Crystals of three elements: calculated band gap, Young's modulus and volume per atom

The table below summarises the band gap, Young's modulus and volume per atom of 12 crystals of three elements. All values were obtained from PBE+D3 calculations performed in VASP.

| crystal | structure | band gap (eV) | Young's modulus (GPa) | volume per atom (Å³) |
|---|---|---|---|---|
| CsCuCl3 | cubic perovskite | 0.00 | 48.18 | 24.6 |
| CsHgCl3 | cubic perovskite | 0.00 | 34.12 | 30.9 |
| LaHS | P4/nmm | 0.00 | 106.53 | 17.7 |
| Cd2TeS | P-4m2 | 0.52 | 35.80 | 29.8 |
| ZnGeN2 | R-3m | 0.76 | 239.76 | 9.7 |
| Zn2TeS | P-4m2 | 0.96 | 70.18 | 23.7 |
| Al3SbAs2 | I-4m2 | 1.14 | 90.00 | 25.2 |
| Cs3RbH4 | Pm-3m | 1.85 | 16.60 | 31.0 |
| CsPbCl3 | cubic perovskite | 2.08 | 31.76 | 36.5 |
| ZnSiN2 | R-3m | 2.27 | 313.50 | 8.6 |
| CsRb3H4 | Pm-3m | 2.47 | 18.28 | 28.4 |
| CsCaCl3 | cubic perovskite | 5.42 | 41.71 | 32.0 |

On the whole, the data show an inverse tendency, with a smaller volume per atom mostly found alongside a higher Young's modulus. CsCaCl3 and CsRb3H4 run counter to this tendency. The Young's modulus of CsCaCl3 (41.71 GPa) exceeds that of CsRb3H4 (18.28 GPa), whereas the volume per atom of CsCaCl3 (32.0 Å³) is larger than that of CsRb3H4 (28.4 Å³). The tendency is broken too by CsPbCl3 relative to Cs3RbH4: despite the higher Young's modulus of CsPbCl3 (31.76 GPa, against 16.60 GPa for Cs3RbH4), the volume per atom of CsPbCl3 (36.5 Å³) is larger than that of Cs3RbH4 (31.0 Å³).